# Computed gap between filled and empty levels and maximum atomic spin moment of point defects in crystals that contain fluorine

For 10 point defects in crystals that contain fluorine, I calculated the gap between filled and empty levels and maximum atomic spin moment with PBEsol in SIESTA, and the results are in the table below. For the geometries, I used structures relaxed with PBE.

| crystal | crystal structure | defect | gap between filled and empty levels (eV) | max. spin moment of an atom (μB) |
|---|---|---|---|---|
| LiF | rock salt | F vacancy, cell of 53 atoms | 1.437 | 0.13 |
| SnF2 | P4_12_12 | Ga-doped, cell of 24 atoms | 0.678 | 0.56 |
| CdPtF6 | R-3 | Ga-doped, cell of 32 atoms | 0.528 | 0.69 |
| Y2P3H6F3 | P321 | P interstitial, cell of 43 atoms | 0.418 | 0.42 |
| AgHF2 | R-3m | F vacancy, cell of 51 atoms | 0.109 | 0.21 |
| KNiF3 | cubic perovskite | Au-doped, cell of 30 atoms | 0.042 | 1.52 |
| KBe2BO3F2 | R32 | B vacancy, cell of 35 atoms | 0.000 | 0.80 |
| LiBiF6 | R-3 | Hf-doped, cell of 32 atoms | 0.000 | 0.14 |
| CsLaNF | R3m | C-doped, cell of 28 atoms | 0.000 | 0.58 |
| CsRbGeF6 | F-43m | Cs vacancy, cell of 35 atoms | 0.000 | 0.05 |

Looking at maximum atomic spin moment, Au-doped KNiF3 comes out highest at 1.52 μB and the Cs vacancy in CsRbGeF6 lowest at 0.05 μB. As far as this table goes, knowing the maximum atomic spin moment tells you little about the gap between filled and empty levels.